### Calculated distance to the site's neighbours, substitution energy and change in volume per atom across molybdenum-doped crystals

Listed below are 14 molybdenum-doped crystals, each with its distance to the site's neighbours, substitution energy and change in volume per atom as calculated with MACE-MPA-0 in MACE.

| crystal | crystal structure | defect | mean distance to neighbours (Å) | substitution energy (eV) | change in volume (%) |
|---|---|---|---|---|---|
| Al4W | I4/m | Mo-doped, cell of 25 atoms | 2.744 | -0.43 | 0.317 |
| Ti3WC4 | R-3m | Mo-doped, cell of 32 atoms | 2.164 | 1.41 | 0.029 |
| V3Sn | Pm-3n | Mo-doped, cell of 32 atoms | 2.882 | -0.07 | 0.623 |
| ZrHfTi2N4 | C2/m | Mo-doped, cell of 32 atoms | 2.238 | 2.63 | 0.274 |
| NbB2 | P6/mmm | Mo-doped, cell of 24 atoms | 2.457 | 1.44 | -1.164 |
| HfW2 | cubic Laves | Mo-doped, cell of 24 atoms | 2.689 | -0.02 | -0.208 |
| Re | hcp | Mo-doped, cell of 36 atoms | 2.800 | 0.45 | 0.161 |
| HfN | rock salt | Mo-doped, cell of 32 atoms | 2.292 | 2.76 | -0.347 |
| FeNi3 | I4/mmm | Mo-doped, cell of 32 atoms | 2.539 | 0.27 | 1.226 |
| TaVC2 | R-3m | Mo-doped, cell of 28 atoms | 2.196 | 1.32 | -0.150 |
| Fe | bcc | Mo-doped, cell of 32 atoms | 2.512 | 0.16 | 0.651 |
| TaNbP2 | C2 | Mo-doped, cell of 36 atoms | 2.487 | 0.58 | -0.627 |
| Ta | bcc | Mo-doped, cell of 32 atoms | 2.823 | -0.35 | -0.547 |
| NbAlFe2 | Heusler | Mo-doped, cell of 32 atoms | 2.540 | 0.86 | -0.456 |

Of the crystals listed, Mo-doped HfN has the highest substitution energy, 2.76 eV, and Mo-doped Al4W the lowest, -0.43 eV. Crystals with a higher substitution energy mostly have a smaller distance to the site's neighbours. For Mo-doped HfN, the substitution energy of 2.76 eV exceeds the 1.41 eV of Mo-doped Ti3WC4, yet its distance to the site's neighbours is larger, 2.292 Å against 2.164 Å, contrary to the trend. The 3 crystals that contain hafnium have a mean substitution energy of 1.79 eV, the others one of 0.51 eV.